The following electron affinity, minimum direct gap and ionisation energy of 8 films that contain silicon come from calculations I ran in GPAW with HSE06@PBE. The geometries come from a prior relaxation with PBEsol.

| crystal | crystal structure | film | electron affinity (eV) | minimum direct gap (eV) | ionisation energy (eV) |
|---|---|---|---|---|---|
| Si2Ge2Cl(010) | – | 13 Å, H-capped, Cl at the surface | 5.0 | 1.158 | 5.931 |
| MgSiN2(11-20) | P3m1 | 9.3 Å | 2.5 | 3.052 | 5.590 |
| HfSiO4(110) | F-43m | 8.7 Å | 4.6 | 2.532 | 7.164 |
| SiSn(110) | zinc blende | 12.7 Å, H-capped | 3.2 | 1.519 | 4.759 |
| SiO2(100) | P2_1 | 4.4 Å | 2.4 | 7.364 | 9.721 |
| Si2Sn(010) | Imm2 | 6.1 Å, H-capped | 3.4 | 1.711 | 5.137 |
| SiC(110) | zinc blende | 9.2 Å, H-capped | 2.7 | 2.984 | 5.721 |
| Si3Ge(100) | Pmn2_1 | 7.8 Å, H-capped | 3.2 | 1.836 | 5.011 |

Si2Ge2Cl(010) has the largest electron affinity in the table, at 5.0 eV, and SiO2(100) the smallest, at 2.4 eV. On the whole, the electron affinity falls as the minimum direct gap rises, though not for every pair. HfSiO4(110) and SiSn(110) go against this: HfSiO4(110) has the larger minimum direct gap of the two (2.532 eV against 1.519 eV), yet its electron affinity is larger (4.6 eV against 3.2 eV).